The formation energy, band gap and volume per atom shown for these 12 crystals that contain yttrium are calculated values, obtained with PBE in VASP.

```
crystal     structure  formation energy (eV/atom)  band gap (eV)  volume per atom (Å³)
YGaO3          I4/mcm                      -2.594           3.58                  11.3
Y3ScO6          P-3m1                      -3.393           3.35                  14.9
YAl2InO6         Imm2                      -2.746           2.29                  10.4
Cs2YAuCl6       Fm-3m                      -1.751           2.02                  31.8
YNbO4           I-4m2                      -3.119           1.86                  14.9
Y3Sc2InN6          Cm                      -1.403           0.67                  13.5
LaY2S3           Immm                      -2.052           0.00                  22.5
YNb6Sn6        P6/mmm                      -0.316           0.00                  21.5
Y2ScZn8In        Pmm2                      -0.312           0.00                  19.1
Y3Al3NiPd2        P-6                      -0.775           0.00                  19.5
YZn2Cu        Heusler                      -0.224           0.00                  17.5
NaY2Zn8In        Pmm2                      -0.223           0.00                  19.4
```

Crystals with a higher formation energy tend to have a smaller band gap. The rule does not hold for every pair. YGaO3 has a higher formation energy than YNbO4 (-2.594 eV/atom against -3.119 eV/atom), yet a larger band gap (3.58 eV against 1.86 eV). PBE tends to give band gaps that are smaller than the measured values. Not all of these crystals are known to be makeable. Calculations like these cannot settle that, and some of the crystals exist only on paper.